Below are 9 films that contain tellurium. Their mean nearest-neighbour distance, maximum atomic spin moment and surface energy were computed at the PBE level with GPAW.

```
crystal         crystal structure    film  mean nearest-neighbour distance (Å)  max. spin moment of an atom (μB)  surface energy (J/m²)
MnCrTe2(110)               P4/mmm  11.5 Å                                 2.81                              4.11                    0.3
CrTe(10-10)             NiAs type   3.6 Å                                 2.80                              3.48                    0.4
MnTe(11-20)             NiAs type   8.4 Å                                 2.76                              3.79                    0.4
CrGeTe2(001)                 Pnnm   4.1 Å                                 2.75                              3.42                    0.2
MnCdTe2(100)               Pmn2_1   4.6 Å                                 2.70                              4.21                    0.2
MnFeTe2(10-10)              P-3m1   3.6 Å                                 2.67                              3.75                    0.5
CrFeTe2(010)                 Imm2  11.4 Å                                 2.61                              3.40                    0.6
LaCeTeO2(100)                I4mm   4.1 Å                                 2.44                              0.90                    0.6
Fe2TeSe(11-20)              P-6m2   6.0 Å                                 2.35                              2.39                    0.6
```

Next we compare the surface energy with the maximum atomic spin moment. Crystals with a higher surface energy mostly have a smaller maximum atomic spin moment. MnTe(11-20) and CrGeTe2(001) run against this tendency. Although MnTe(11-20) has the higher surface energy (0.4 J/m², compared with 0.2 J/m² for CrGeTe2(001)), its maximum atomic spin moment of 3.79 μB is larger than the 3.42 μB of CrGeTe2(001).